# Maximum zone-centre phonon frequency without LO shift and band gap of crystals of three elements

The maximum zone-centre phonon frequency without LO shift and band gap in the following table were computed in VASP with PBE, for 15 crystals of three elements.

| crystal | max. phonon at Γ, no LO shift (cm⁻¹) | band gap (eV) |
|---|---|---|
| LiTaO3 (Amm2) | 678.54 | 2.7 |
| Zn2AlNi3 (P4/mmm) | 322.31 | 0.0 |
| GaNi2As (Pmc2_1) | 266.99 | 0.0 |
| GaInAs2 (R3m) | 234.65 | 0.0 |
| HfSiO4 (P-4m2) | 751.94 | 2.2 |
| Co2NiSi6 (I4/mmm) | 397.70 | 0.0 |
| HfSiO4 (I4_1/amd) | 987.88 | 5.3 |
| Ca2Ta2O7 (Fd-3m) | 876.14 | 2.3 |
| MgHfO3 (I4/mcm) | 900.83 | 2.1 |
| CaMgH4 (P2_1/m) | 1403.38 | 2.4 |
| In2AsN (P-4m2) | 384.93 | 0.0 |
| TiGeO4 (P-42_1m) | 773.39 | 1.5 |
| Cd2SiO4 (I4/mmm) | 745.52 | 0.4 |
| PbTiO3 (R32) | 682.00 | 0.6 |
| CsGaF4 (I-4m2) | 581.52 | 5.5 |

The lowest maximum zone-centre phonon frequency without LO shift belongs to GaInAs2, at 234.65 cm⁻¹. The highest belongs to CaMgH4, at 1403.38 cm⁻¹. Looking down the columns, the crystals with the larger band gap usually also have the higher maximum zone-centre phonon frequency without LO shift.

Compare CsGaF4 and MgHfO3: the band gap is larger for CsGaF4 (5.5 eV, against 2.1 eV), but the maximum zone-centre phonon frequency without LO shift is lower (581.52 cm⁻¹, against 900.83 cm⁻¹). Taking the 3 crystals that contain arsenic on their own, their maximum zone-centre phonon frequency without LO shift averages 295.52 cm⁻¹, against 758.43 cm⁻¹ for the rest.

Keep in mind that PBE usually gives band gaps that are smaller than those found in measurements.